### Outward shift of the neighbours, maximum shift of a host atom and defect formation energy of point defects in crystals that contain nitrogen

For 10 point defects in crystals that contain nitrogen, the outward shift of the neighbours, maximum shift of a host atom and defect formation energy given here were calculated with PET-OMat-S, using UPET.

| crystal | crystal structure | defect | mean outward shift of neighbours (Å) | max. shift of a host atom (Å) | defect formation energy (eV) |
|---|---|---|---|---|---|
| Sn3N4 | P6_3/m | Sn vacancy, cell of 27 atoms | 0.136 | 0.70 | 8.564 |
| ScGaN2 | R-3m | N-on-Ga antisite, cell of 28 atoms | 0.115 | 0.33 | 4.681 |
| Zr2Hf3C2N3 | Cm | Hf vacancy (site 1 of 3), cell of 29 atoms | 0.107 | 0.12 | 4.760 |
| Zr3CN | R3c | N vacancy, cell of 29 atoms | 0.075 | 0.10 | 3.731 |
| Sc2AlInN4 | Pmm2 | In vacancy, cell of 31 atoms | 0.044 | 0.08 | 4.079 |
| WN | WC type | W vacancy, cell of 35 atoms | 0.044 | 0.16 | -2.209 |
| TaNb3N4 | Pmm2 | Nb-on-Ta antisite, cell of 32 atoms | 0.018 | 0.02 | 0.083 |
| MgGeN2 | Pna2_1 | N vacancy (site 1 of 2), cell of 31 atoms | 0.010 | 0.11 | 2.747 |
| Ta2CN | P3m1 | N vacancy, cell of 35 atoms | -0.145 | 0.19 | 1.895 |
| Al3B5N8 | Cm | B-on-Al antisite (site 2 of 3), cell of 32 atoms | -0.146 | 0.18 | -0.102 |

Taken as a whole, the table shows a tendency for the outward shift of the neighbours to be larger in crystals whose defect formation energy is higher. Not every pair follows the pattern. For the N vacancy in Ta2CN and the W vacancy in WN, the defect formation energies are 1.895 eV and -2.209 eV, so the N vacancy in Ta2CN has the higher defect formation energy, yet the outward shifts of the neighbours are -0.145 Å and 0.044 Å, and the outward shift of the neighbours of the N vacancy in Ta2CN is the smaller one. The outward shift of the neighbours is largest for the Sn vacancy in Sn3N4 and smallest for the B-on-Al antisite in Al3B5N8, with values of 0.136 Å and -0.146 Å.

All defects here are neutral. Their energies refer to atoms exchanged with the pure elements.